### Table of density of states near the Fermi level, Young's modulus and elastic constant C44 for crystals that contain zinc

The table below gives the density of states near the Fermi level, Young's modulus and elastic constant C44 of 8 crystals that contain zinc. I calculated all values with LDA in VASP.

```
crystal   structure  DOS within 0.2 eV of the Fermi level (states/eV per atom)  Young's modulus (GPa)  C44 (GPa)
MnZn      CsCl type                                                       0.65                  129.0      132.4
MnZn2Ni      P4/mmm                                                       0.66                  147.5      131.2
TiZnNi2     Heusler                                                       0.75                  157.5      106.3
TiZn3    Cu3Au type                                                       0.75                  142.0       90.2
ZnAu      CsCl type                                                       0.23                   67.7       60.5
LiZn          Fd-3m                                                       0.29                   84.2       58.0
ZnHg         P4/mmm                                                       0.27                   23.2       16.3
Na2MgZn    P6_3/mmc                                                       0.49                   20.5        7.9
```

Where one crystal has a higher density of states near the Fermi level than another, its Young's modulus is in most cases higher too. The tendency does not hold for Na2MgZn and ZnAu. The density of states near the Fermi level is 0.49 states/eV per atom for Na2MgZn and 0.23 states/eV per atom for ZnAu, so it is higher for Na2MgZn, whereas the Young's modulus of Na2MgZn (20.5 GPa) is lower than that of ZnAu (67.7 GPa).